The elastic constant C11, minimum optical phonon frequency and Fermi velocity shown here were obtained from r2SCAN calculations in the unnamed plane-wave code for 8 crystals of four elements.

```json
[
  {"crystal": "CuPtIrRu", "structure": "P3m1", "C11 (GPa)": 490.4, "min. optical phonon at Γ (cm⁻¹)": 56, "mean Fermi velocity (×10⁵ m/s)": 4.24},
  {"crystal": "TiAgPtRu", "structure": "F-43m", "C11 (GPa)": 217.0, "min. optical phonon at Γ (cm⁻¹)": 134, "mean Fermi velocity (×10⁵ m/s)": 3.07},
  {"crystal": "TiAlCuW", "structure": "F-43m", "C11 (GPa)": 206.2, "min. optical phonon at Γ (cm⁻¹)": 165, "mean Fermi velocity (×10⁵ m/s)": 2.14},
  {"crystal": "CuAgRhIr", "structure": "P3m1", "C11 (GPa)": 363.2, "min. optical phonon at Γ (cm⁻¹)": 54, "mean Fermi velocity (×10⁵ m/s)": 4.02},
  {"crystal": "NbNiWMo", "structure": "F-43m", "C11 (GPa)": 276.6, "min. optical phonon at Γ (cm⁻¹)": 130, "mean Fermi velocity (×10⁵ m/s)": 2.79},
  {"crystal": "TiAlWMo", "structure": "F-43m", "C11 (GPa)": 220.2, "min. optical phonon at Γ (cm⁻¹)": 133, "mean Fermi velocity (×10⁵ m/s)": 2.59},
  {"crystal": "TiNbRhMo", "structure": "F-43m", "C11 (GPa)": 397.3, "min. optical phonon at Γ (cm⁻¹)": 194, "mean Fermi velocity (×10⁵ m/s)": 3.58},
  {"crystal": "IrRuSiGe", "structure": "P4mm", "C11 (GPa)": 423.9, "min. optical phonon at Γ (cm⁻¹)": 33, "mean Fermi velocity (×10⁵ m/s)": 5.56}
]
```

IrRuSiGe came out with the highest Fermi velocity, 5.56 ×10⁵ m/s, and TiAlCuW with the lowest Fermi velocity, 2.14 ×10⁵ m/s. When the crystals were compared, those with a higher elastic constant C11 mostly also had a higher Fermi velocity. An exception to this was CuPtIrRu: its elastic constant C11 (490.4 GPa) was higher than that of IrRuSiGe (423.9 GPa), but its Fermi velocity (4.24 ×10⁵ m/s) was lower than that of IrRuSiGe (5.56 ×10⁵ m/s). Splitting the table into the 3 crystals that contain iridium and the rest gave a mean Fermi velocity of 4.61 ×10⁵ m/s for the first group and 2.83 ×10⁵ m/s for the second.